The table lists 14 crystals of space group P-6m2 together with their elastic constant C13, bulk modulus and elastic constant C11. All values were calculated with PBE+D3(BJ) in the unnamed plane-wave code. Not every crystal in this list is known to be makeable. Calculations like these do not settle that question, and some of the crystals exist only on paper.

```
crystal      C13 (GPa)  bulk modulus (GPa)  C11 (GPa)
ReTeS               21               50.57       96.2
ZrWTe2S2            17               47.60      129.5
WTeS                13               58.07      185.7
In2SeS              13               28.27       67.4
MoSeS               12               58.64      208.5
WSeS                12               61.50      227.8
GaInS2              11               31.42       87.9
CrMoS4              11               59.14      223.5
Al2TeSe             10               28.13       80.4
TaNbW2Se4S4         10               58.06      197.3
HfMoS4               9               51.99      170.3
Al4B4AsP3N4          0               82.65      433.6
AlBPN                0               84.05      443.0
NbReS4              −8               42.58      123.1
```

The bulk modulus and the elastic constant C11 tend to move together. A crystal with a higher bulk modulus usually has a higher elastic constant C11 as well. ReTeS and ZrWTe2S2 go against this tendency. ReTeS has the higher bulk modulus of the two (50.57 GPa and 47.60 GPa), but its elastic constant C11 of 96.2 GPa is lower than that of ZrWTe2S2, which is 129.5 GPa. Of all the crystals here, AlBPN has the highest bulk modulus, with 84.05 GPa. The lowest bulk modulus is found for Al2TeSe, with 28.13 GPa. It helps to look at a subset. Among the crystals, 11 contain sulfur. Their mean bulk modulus is 49.80 GPa, against 64.94 GPa for the remaining ones.